**Net spin moment per atom and mean nearest-neighbour distance for a set of crystals that contain strontium**

The table below lists the net spin moment per atom and mean nearest-neighbour distance of 10 crystals that contain strontium. All values were calculated with r2SCAN+rVV10 in the unnamed plane-wave code.

```
crystal                   net moment per atom (μB)  mean nearest-neighbour distance (Å)
SrVO3 (cubic perovskite)                      0.20                                2.074
SrMnWO6 (P312)                                0.33                                1.964
Sr4MnCuO6 (C2/m)                              0.33                                2.112
BaSrCo4O6 (C2/m)                              0.33                                1.977
SrCo2O3 (Cmmm)                                0.42                                1.972
Sr3ZnFe2O6 (P4/mmm)                           0.62                                2.138
Sr2FeO3 (Immm)                                0.66                                2.156
Sr3Fe2Br2O5 (I4/mmm)                          0.79                                2.308
SrCo3O4 (Pm-3m)                               1.12                                2.247
SrEu3O4 (Pm-3m)                               2.62                                2.526
```

The mean nearest-neighbour distance ranges from 1.964 Å for SrMnWO6 to 2.526 Å for SrEu3O4. The net spin moment per atom and the mean nearest-neighbour distance tend to increase together. The tendency does not hold for SrMnWO6 and SrVO3: SrMnWO6 has the larger net spin moment per atom, 0.33 μB against 0.20 μB, but a smaller mean nearest-neighbour distance, 1.964 Å against 2.074 Å. SrCo2O3 and Sr4MnCuO6 likewise do not follow the tendency. With 0.42 μB, SrCo2O3 has a larger net spin moment per atom than Sr4MnCuO6, which reaches 0.33 μB. The mean nearest-neighbour distance of SrCo2O3 is nonetheless smaller, at 1.972 Å against 2.112 Å.